Defect formation energy and maximum shift of a host atom in a set of point defects in crystals that contain phosphorus

Calculations with PET-OMat-S in UPET 0.3.1 provide the defect formation energy and maximum shift of a host atom of 9 point defects in crystals that contain phosphorus, which are given in the table below.

| crystal | crystal structure | defect | defect formation energy (eV) | max. shift of a host atom (Å) |
|---|---|---|---|---|
| BaZn2P2 | I4/mmm | Zn vacancy, cell of 24 atoms | 1.7 | 0.2 |
| GaIn3AsP3 | R3m | P-on-Ga antisite, cell of 32 atoms | 2.0 | 0.2 |
| Al2GaInP4 | R3m | P vacancy (next to 1 Al and 3 In), cell of 31 atoms | 1.9 | 0.3 |
| Ga6SbAs2P3 | P3m1 | Ga vacancy (next to 1 As and 3 P), cell of 35 atoms | 3.2 | 0.3 |
| B2PN | Cm | P vacancy (site 2 of 3), cell of 35 atoms | 2.5 | 0.3 |
| Na3P | P6_3/mmc | Na vacancy (9-fold site), cell of 23 atoms | 0.7 | 0.5 |
| AlGa3P2N2 | Cm | Ga vacancy (next to 2 N), cell of 31 atoms | 3.4 | 0.6 |
| Al3AsP2 | P3m1 | P interstitial, −1.2% biaxial strain in the (0001) plane, cell of 25 atoms | 3.3 | 0.8 |
| In8Sb7P | Cm | P interstitial, cell of 33 atoms | 1.6 | 1.5 |

For this set, the defect formation energy and the maximum shift of a host atom appear to be unrelated.

Here the defects are neutral, and the energies are for atoms exchanged with the pure elements.